**Summary of minimum direct gap, ionisation energy and mean nearest-neighbour distance across films with (11-20) faces**

Below are minimum direct gap, ionisation energy and mean nearest-neighbour distance of 10 films with (11-20) faces. All values come from LDA calculations run in the unnamed code.

| crystal | crystal structure | film | minimum direct gap (eV) | ionisation energy (eV) | mean nearest-neighbour distance (Å) |
|---|---|---|---|---|---|
| BN(11-20) | wurtzite | 7.7 Å | 4.134 | 6.858 | 1.48 |
| InCuPI(11-20) | R3m | 10.3 Å | 0.839 | 5.100 | 2.35 |
| AlInP2(11-20) | R3m | 9.9 Å | 1.258 | 5.588 | 2.39 |
| Al2InBSb4(11-20) | R3m | 8.4 Å | 0.721 | 4.883 | 2.50 |
| AlGaBiAs(11-20) | R3m | 10.5 Å | 0.279 | 4.661 | 2.50 |
| Hg2AsI(11-20) | R3m | 8.9 Å | 1.155 | 5.356 | 2.57 |
| GaSb(11-20) | wurtzite | 10.7 Å | 0.992 | 4.873 | 2.60 |
| MgSnTeS(11-20) | R3m | 18.3 Å | 0.522 | 4.423 | 2.66 |
| Na2BrCl(11-20) | R-3m | 15.9 Å | 3.904 | 6.215 | 2.74 |
| CdPbTe2(11-20) | R-3m | 4.4 Å | 1.351 | 5.050 | 2.80 |

- The ionisation energy spans 4.423 eV (MgSnTeS(11-20)) to 6.858 eV (BN(11-20)).
- Crystals with a larger minimum direct gap mostly have a higher ionisation energy.
- The comparison between CdPbTe2(11-20) and Hg2AsI(11-20) breaks the pattern. The minimum direct gap is 1.351 eV for CdPbTe2(11-20) and 1.155 eV for Hg2AsI(11-20), but the ionisation energy of CdPbTe2(11-20), 5.050 eV, is lower than the 5.356 eV found for Hg2AsI(11-20).